Listed here are minimum direct gaps for 15 crystals of four elements. They were obtained from calculations with the unnamed code at the DD-r2SCANH level. All calculations used geometries relaxed beforehand with HSE06. Mean atomic masses follow from the formula of each crystal and are not results of the calculations.

| crystal | structure | minimum direct gap (eV) | mean atomic mass (u) |
|---|---|---|---|
| LiAgB2O4 | I-4 | 6.9 | 25.1 |
| Li2InBS4 | I-4 | 4.8 | 33.5 |
| LiAgB2S4 | I-4 | 3.8 | 33.1 |
| Mg2AlCuSe4 | I-42m | 3.3 | 56.9 |
| LiAgB2Se4 | I-4 | 3.3 | 56.5 |
| InCu2BS4 | I-4 | 2.6 | 47.6 |
| LiAgB2Te4 | I-4 | 2.3 | 80.9 |
| InAgGeSe4 | I-4 | 2.1 | 87.3 |
| Cd2Si2AsP3 | C2 | 2.0 | 56.1 |
| Ba2HfSe2S2 | I4/mmm | 1.8 | 96.5 |
| Cd2Ge2AsP3 | C2 | 1.4 | 67.2 |
| Zr4PdPt3Ge4 | P-43m | 1.3 | 112.3 |
| Ti4PdPt3Ge4 | P-43m | 1.3 | 97.8 |
| Hf4PdPt3Ge4 | P-43m | 1.2 | 141.3 |
| Cd2Sn2AsP3 | C2 | 1.0 | 78.8 |

The mean atomic mass and the minimum direct gap broadly move in opposite directions: a higher mean atomic mass usually comes with a smaller minimum direct gap. InAgGeSe4 and Cd2Ge2AsP3 do not follow this tendency. InAgGeSe4 has the higher mean atomic mass (87.3 u against 67.2 u), but its minimum direct gap (2.1 eV) is larger than that of Cd2Ge2AsP3 (1.4 eV).

It is not shown here that all of these crystals are obtainable. Several may exist only on paper.